A look at the maximum shift of a host atom and outward shift of the neighbours of point defects in crystals that contain tantalum

Here are 11 point defects in crystals that contain tantalum, each with its maximum shift of a host atom and outward shift of the neighbours. None of these numbers is measured. They come from PBE calculations that I ran in VASP.

| crystal | crystal structure | defect | max. shift of a host atom (Å) | mean outward shift of neighbours (Å) |
|---|---|---|---|---|
| ScTaMo4 | F-43m | Mo-on-Sc antisite, cell of 24 atoms | 0.015 | -0.009 |
| TaNb2Ru9 | P4/mmm | Ta-on-Nb antisite, cell of 24 atoms | 0.005 | 0.000 |
| Ta2NbC3 | I4/mmm | Nb-on-Ta antisite, cell of 30 atoms | 0.020 | 0.015 |
| TaNb5N6 | Pmm2 | N vacancy (site 3 of 4), cell of 23 atoms | 0.017 | 0.017 |
| TaWC | P3m1 | C vacancy, cell of 26 atoms | 0.044 | 0.023 |
| Ti3TaSi4 | Pmmm | Si-on-Ti antisite (site 2 of 3), cell of 32 atoms | 0.288 | 0.032 |
| TaNbC2 | R-3m | C vacancy (next to 3 Nb and 3 Ta), cell of 31 atoms | 0.064 | 0.059 |
| TaW2N3 | P-6m2 | Ta vacancy, cell of 23 atoms | 0.098 | 0.076 |
| TaRuN | P4/nmm | Ru-on-Ta antisite, cell of 24 atoms | 0.347 | 0.097 |
| TaNbV2O10 | Pm | O vacancy (site 8 of 8), cell of 27 atoms | 0.354 | 0.327 |
| TaNbO5 | Pmc2_1 | O vacancy (next to 1 Nb and 1 Ta), cell of 27 atoms | 0.471 | 0.448 |

I see a general tendency for the outward shift of the neighbours to be larger when the maximum shift of a host atom is larger. It is a tendency, not a law. The Mo-on-Sc antisite in ScTaMo4 and the Ta-on-Nb antisite in TaNb2Ru9 break the pattern. With 0.015 Å, the Mo-on-Sc antisite in ScTaMo4 has the larger maximum shift of a host atom (against 0.005 Å for the Ta-on-Nb antisite in TaNb2Ru9), while its outward shift of the neighbours of -0.009 Å is smaller than the 0.000 Å of the Ta-on-Nb antisite in TaNb2Ru9.